We now look at 13 crystals of space group Cm. Their minimum direct gaps, as given below, come from optB88-vdW calculations carried out in VASP. We take the crystal structures as relaxed earlier with r2SCAN. The mean atomic mass is not a calculated result. It follows directly from the chemical formula.

```
crystal     minimum direct gap (eV)  mean atomic mass (u)
Y2HfTiO7                      2.768                  46.9
Al3B5N8                       3.476                  15.4
GaAlN2                        3.013                  31.2
Si13Ge                        0.855                  31.3
MgZnCd2Se4                    0.951                  78.8
Sc2AlGaSe6                    0.515                  66.0
AlIn2AsP2                     0.798                  65.6
Ta3NbO10                      1.976                  56.8
Sc2AlGaS6                     0.826                  37.9
Zn2CdTe2Se                    0.602                  96.2
Sc2AlGaO6                     2.805                  28.3
MgZnCd2S4                     1.582                  55.3
NbAl2SbO8                     3.260                  33.1
```

For the minimum direct gap, the two extremes are Al3B5N8, at 3.476 eV, and Sc2AlGaSe6, at 0.515 eV. There is a general tendency for the minimum direct gap to be smaller in crystals whose mean atomic mass is higher. Compare Y2HfTiO7 with Si13Ge. Although the mean atomic mass of Y2HfTiO7 (46.9 u) is higher than that of Si13Ge (31.3 u), the minimum direct gap of Y2HfTiO7 (2.768 eV) is larger than that of Si13Ge (0.855 eV). We see the same kind of departure when comparing Ta3NbO10 with Sc2AlGaS6. Here Ta3NbO10 has the higher mean atomic mass, 56.8 u as opposed to 37.9 u, and yet its minimum direct gap (1.976 eV) is larger than that of Sc2AlGaS6 (0.826 eV). The mean minimum direct gap is 0.689 eV among the 3 crystals that contain selenium and 2.136 eV among the rest.